## Computed outward shift of the neighbours, defect formation energy and maximum shift of a host atom of point defects in crystals that contain aluminium

This table covers 11 point defects in crystals that contain aluminium. Its columns show the outward shift of the neighbours, defect formation energy and maximum shift of a host atom. Each value is the result of a calculation with PBEsol, done in ABINIT 10.8.3.

```
crystal   crystal structure                                                                  defect  mean outward shift of neighbours (Å)  defect formation energy (eV)  max. shift of a host atom (Å)
AlB2P3                 P3m1                         P-on-B antisite (site 2 of 2), cell of 24 atoms                                  0.21                           1.9                          0.216
Al2BP3                I-4m2                                             B vacancy, cell of 29 atoms                                  0.13                           2.3                          0.217
YAl2GaN4              P-42m                                     Ga-on-Al antisite, cell of 32 atoms                                  0.05                           1.6                          0.057
Al2PN                   R3m                                             N vacancy, cell of 27 atoms                                  0.05                           3.5                          0.570
TiAlIrRu               P4mm                                     Ti-on-Al antisite, cell of 32 atoms                                  0.01                           0.5                          0.058
AlH3                   Pnnm                               H vacancy (site 2 of 4), cell of 47 atoms                                  0.01                           1.4                          0.200
MgAlB4                 Immm                                            Mg vacancy, cell of 23 atoms                                 −0.02                           2.2                          0.070
AlN                wurtzite                                             N vacancy, cell of 35 atoms                                 −0.03                           3.1                          0.035
YAl2            cubic Laves                                            Al vacancy, cell of 23 atoms                                 −0.03                           2.2                          0.039
LiAl               I4_1/amd  Al vacancy, −0.75% biaxial strain in the (001) plane, cell of 31 atoms                                 −0.20                           0.8                          0.389
AlAgTe2                R-3m                                            Te vacancy, cell of 27 atoms                                 −0.65                           0.9                          1.801
```

At the top for maximum shift of a host atom stands the Te vacancy in AlAgTe2, with 1.801 Å. At the bottom stands the N vacancy in AlN, with 0.035 Å. There is no obvious pattern between the defect formation energy and the maximum shift of a host atom in these data. All defects here carry no charge. Their energies assume that atoms are exchanged with the pure elements.